Below are the maximum shift of a host atom and defect formation energy of 7 tantalum interstitials. All values come from calculations with PBE+D3(BJ) in VASP 6.6.1.

```
crystal    crystal structure                             defect  max. shift of a host atom (Å)  defect formation energy (eV)
Ta2WMoS8                Pmm2  Ta interstitial, cell of 25 atoms                          0.115                          -0.3
TaNbPdS6                  Cm  Ta interstitial, cell of 28 atoms                          0.145                          -0.7
TaNb3Se8                P3m1  Ta interstitial, cell of 37 atoms                          0.175                          -0.9
TaW2MoSe8               Pmm2  Ta interstitial, cell of 25 atoms                          0.225                           3.6
TaW2MoS8                P3m1  Ta interstitial, cell of 37 atoms                          1.427                           2.3
TaWSeS3                 P3m1  Ta interstitial, cell of 25 atoms                          2.994                          -0.8
TaWMo2S8                Pmm2  Ta interstitial, cell of 25 atoms                          2.998                          -0.2
```

In this table, the maximum shift of a host atom and the defect formation energy show no clear relation. The maximum shift of a host atom ranges from 0.115 Å for the Ta interstitial in Ta2WMoS8 to 2.998 Å for the Ta interstitial in TaWMo2S8. All defects are taken as neutral, with energies referred to atoms exchanged with the pure elements.